For 14 crystals that contain bismuth, the band gaps given in the table were obtained from PBE+D3 calculations performed with GPAW. The crystal structures used in these calculations had previously been relaxed at the PBE+D3(BJ) level. The mean atomic mass requires no calculation, as it is fixed by the chemical formula.

```
crystal	mean atomic mass (u)	band gap (eV)
BiSb3Te4Se2 (Pm)	124.3	0.22
In2BiSb (P4mm)	140.1	0.00
Bi2Sb2TeS5 (Cm)	94.9	0.33
PbBi4Te7 (P-3m1)	161.4	0.32
InBi2SbTe6 (Pm)	142.0	0.00
Bi4Sb4TeSe6S5 (Pm)	104.2	0.40
BiSbTeS2 (R3m)	104.5	0.89
BiSb3Te6 (C2/m)	134.0	0.00
AgBiCl4 (C2/m)	76.4	1.64
Bi2Te3 (R-3m)	160.2	0.30
Tl2BiSb (P4/mmm)	184.9	0.00
Bi2Sb2Te5S (Pm)	133.2	0.29
SnPbBi2 (R3m)	186.0	0.00
Bi4AsTe4I (C2/m)	154.8	0.00
```

Across the table, the band gap generally runs opposite to the mean atomic mass: where the mean atomic mass is higher, the band gap is usually smaller. This trend does not hold for every pair, however. Of PbBi4Te7 and BiSb3Te6, PbBi4Te7 has the higher mean atomic mass (161.4 u against 134.0 u), yet its band gap (0.32 eV) is larger than that of BiSb3Te6 (0.00 eV).